This table gives calculated Young's modulus and elastic constant C11 for 16 crystals of space group I-42d. The calculations used MACE-MPA-0 and were run in MACE 0.3.16.

| crystal | Young's modulus (GPa) | C11 (GPa) |
|---|---|---|
| AgBO2 | 198 | 298 |
| Si2GeC | 105 | 149 |
| MgSiAs2 | 67 | 105 |
| Si2SnC | 50 | 105 |
| SiO2 | 64 | 89 |
| Ga2GeS | 61 | 87 |
| In2AsP | 67 | 82 |
| CuSnAs2 | 55 | 77 |
| GaAgSe2 | 42 | 64 |
| GeO2 | 47 | 63 |
| ZnCdSe2 | 48 | 62 |
| MgCdSe2 | 41 | 54 |
| ZnCdTe2 | 42 | 52 |
| LiGaSe2 | 44 | 44 |
| SnO2 | 25 | 44 |
| GeS2 | 36 | 43 |

Values of the Young's modulus extend from 198 GPa in the case of AgBO2 to 25 GPa in the case of SnO2. In most cases, a crystal with a higher elastic constant C11 than another also has the higher Young's modulus of the two. Against this tendency, the Young's modulus of Si2SnC is lower than that of In2AsP, 50 GPa as opposed to 67 GPa, even though Si2SnC has the higher elastic constant C11 of the two (105 GPa as opposed to 82 GPa). A further exception is MgCdSe2, whose elastic constant C11 of 54 GPa is higher than the 44 GPa of LiGaSe2, yet whose Young's modulus of 41 GPa is lower than that of LiGaSe2 (44 GPa). For the series SiO2 64 GPa, GeO2 47 GPa, SnO2 25 GPa, whose members differ only in one element taken from successive periods of the same group, the Young's modulus decreases at every step.